# Calculated elastic constant C12 and estimated Vickers hardness for crystals of space group P-43m

For 19 crystals of space group P-43m, elastic constant C12 and estimated Vickers hardness were calculated with PET-OMAD-S using UPET 0.3.1. The results are tabulated below.

| crystal | C12 (GPa) | estimated Vickers hardness (GPa) |
|---|---|---|
| In3BSb4 | 41 | 3 |
| In4AsP3 | 49 | 5 |
| GaIn3P4 | 53 | 5 |
| Ge7Sn | 43 | 5 |
| Al4SbP3 | 56 | 6 |
| Ga4As3P | 50 | 6 |
| Al4AsP3 | 61 | 6 |
| SiGe7 | 47 | 6 |
| Al3GaP4 | 62 | 7 |
| Ga4As3N | 61 | 7 |
| Si5Ge3 | 57 | 7 |
| Al4P3N | 78 | 8 |
| Ga4SbN3 | 89 | 9 |
| GaIn3N4 | 117 | 9 |
| InB3P4 | 87 | 11 |
| SiSn3C4 | 108 | 13 |
| Si5C3 | 109 | 16 |
| Si3C5 | 118 | 35 |
| SiC7 | 169 | 47 |

SiC7 has the highest elastic constant C12 in the table, 169 GPa. The lowest elastic constant C12, 41 GPa, belongs to In3BSb4. Crystals with a higher elastic constant C12 mostly have a higher estimated Vickers hardness.

The trend does not hold for GaIn3P4 and SiGe7. With 53 GPa against 47 GPa, the elastic constant C12 of GaIn3P4 is higher, while its estimated Vickers hardness, 5 GPa against 6 GPa, is lower. Separating the 4 crystals that contain carbon gives a mean elastic constant C12 of 126 GPa for them and 63 GPa for the rest. The elastic constant C12 of GaIn3N4 (117 GPa) is close to that of Si3C5 (118 GPa), yet their estimated Vickers hardness differs clearly, 9 GPa against 35 GPa.